Point defects in crystals that contain selenium: maximum gap near the Fermi level and distance to the site's neighbours

The 12 point defects in crystals that contain selenium in the following table are characterised by their maximum gap near the Fermi level and distance to the site's neighbours, each value being the result of a calculation with LDA in SIESTA.

| crystal | crystal structure | defect | max. gap near the Fermi level (eV) | mean distance to neighbours (Å) |
|---|---|---|---|---|
| ZnCd3Se4 | P-43m | Al-doped, cell of 32 atoms | 0.70 | 2.43 |
| W2SeS3 | P3m1 | 12.5% Ta | 0.44 | 2.48 |
| InSe | R3m | 12.5% Au | 0.22 | 2.58 |
| Zn3CdSe2S2 | P3m1 | 8.33% In | 0.63 | 2.60 |
| Hf3SeS5 | – | 5% As, sheet | 0.56 | 2.63 |
| MgZnSe2 | P3m1 | 5.56% Sb | 0.79 | 2.68 |
| WMoTeSe3 | P3m1 | Sb-doped, cell of 24 atoms | 0.20 | 2.70 |
| Li2HfPbSe4 | Pmm2 | Sb-doped, cell of 32 atoms | 0.48 | 2.73 |
| Cd5Se2S3 | R3m | 11.1% Cl | 0.46 | 2.73 |
| W2Te3Se | P3m1 | I-doped, cell of 24 atoms | 0.40 | 2.77 |
| MgPbSeS | R3m | 14.3% Cl | 0.77 | 2.91 |
| Sn3SeS5 | – | 5% I, sheet | 1.13 | 3.06 |

As far as this set of crystals is concerned, the maximum gap near the Fermi level gives no clear indication of the distance to the site's neighbours. Averaged over the 3 crystals that contain zinc, the distance to the site's neighbours comes to 2.57 Å, compared with 2.73 Å for the remainder.